Here we turn to 7 crystals of the WC type, whose lattice parameter c and density of states near the Fermi level were calculated with BEEF-vdW. All calculations were made in VASP, and the table below sets out the results.

| crystal | c (Å) | DOS within 0.2 eV of the Fermi level (states/eV per atom) |
|---|---|---|
| CoNi | 4.0746 | 1.1 |
| ZrSe | 3.6615 | 0.1 |
| HfSe | 3.6604 | 0.1 |
| TiSe | 3.4089 | 0.2 |
| VSe | 3.2774 | 1.0 |
| NbC | 2.8793 | 0.9 |
| MoC | 2.8304 | 0.2 |

The lattice parameter c spans a range from 2.8304 Å for MoC up to 4.0746 Å for CoNi. If one sorts the table by lattice parameter c, the density of states near the Fermi level shows no clear pattern along the list. For NbC the lattice parameter c is 2.8793 Å, for MoC it is 2.8304 Å, hardly different. The density of states near the Fermi level of the two, 0.9 states/eV per atom and 0.2 states/eV per atom, differs clearly. The series TiSe 3.4089 Å, ZrSe 3.6615 Å, HfSe 3.6604 Å differs in one element only, which descends through one group of the periodic table. Along it the lattice parameter c does not move steadily up or down.